The following values of the volume per atom, formation energy and density refer to 12 crystals that contain calcium and were obtained from PBE calculations performed with CP2K. While the other quantities are calculated, the mean atomic mass is fixed by the chemical formula.

```
crystal,volume per atom (Å³),mean atomic mass (u),formation energy (eV/atom),density (g/cm³)
CaCdH2Cl2O2 (P3m1),16.4,32,-1.637,3.261
CaTiO3 (P4mm),12.6,27,-3.115,3.588
Ca2AsI (R-3m),31.7,70,-1.480,3.690
SrCaTi2O6 (Pmm2),12.3,32,-3.134,4.316
Ca2TiSnO6 (Amm2),13.2,34,-2.522,4.324
Ca2ZnCdO4 (P4/mmm),13.2,40,-2.004,5.053
CaTi2PbSeO5 (Amm2),16.0,50,-2.402,5.197
Ca2TiTaO6 (P4/mmm),12.4,40,-3.034,5.428
CaCu2PbSe4 (P4/mmm),24.3,86,-0.549,5.891
CaTaNb2O6 (Amm2),12.8,50,-2.282,6.514
CaSn2PbO6 (Amm2),14.0,58,-1.636,6.896
CaIrO3 (Cmcm),11.6,56,-1.677,8.011
```

In general, a larger volume per atom goes together with a higher formation energy in this set, although the relation is not strict. The tendency does not hold for Ca2TiSnO6 and CaIrO3. With a volume per atom of 13.2 Å³, Ca2TiSnO6 exceeds CaIrO3 (11.6 Å³) in this respect, but its formation energy of −2.522 eV/atom is lower than that of CaIrO3, which is −1.677 eV/atom. CaTi2PbSeO5 and Ca2ZnCdO4 likewise depart from the tendency: CaTi2PbSeO5 has the larger volume per atom (16.0 Å³ against 13.2 Å³), but its formation energy of −2.402 eV/atom is lower than that of Ca2ZnCdO4, which is −2.004 eV/atom. Of all entries, the volume per atom is largest for Ca2AsI and smallest for CaIrO3, the values being 31.7 Å³ and 11.6 Å³ respectively.